Below are calculated values of the minimum direct gaps for 9 crystals that contain calcium. The method throughout was LDA, run in GPAW 26.7.0. Before these calculations, all structures were relaxed with r2SCAN. The column of mean atomic mass comes from the chemical formula, not from the calculations.

```
crystal	structure	minimum direct gap (eV)	mean atomic mass (u)
K2CaC2O6	R-3m	4.21	21.66
CaHf2PbO6	I-42m	3.32	70.03
Ca2SF2	P-3m1	3.31	30.04
Ca2MgSe3	Cc	2.74	56.90
CaTiO3	Imma	2.23	27.19
SrCa2N2	P-3m1	1.79	39.16
SrCa2Sb2	P-3m1	1.63	82.26
Ca2ScNbO6	P4/mmm	1.19	31.40
Ca2C	antifluorite	0.22	30.72
```

The minimum direct gap is largest for K2CaC2O6 (4.21 eV) and smallest for Ca2C (0.22 eV). No obvious pattern links the mean atomic mass of these crystals to their minimum direct gap.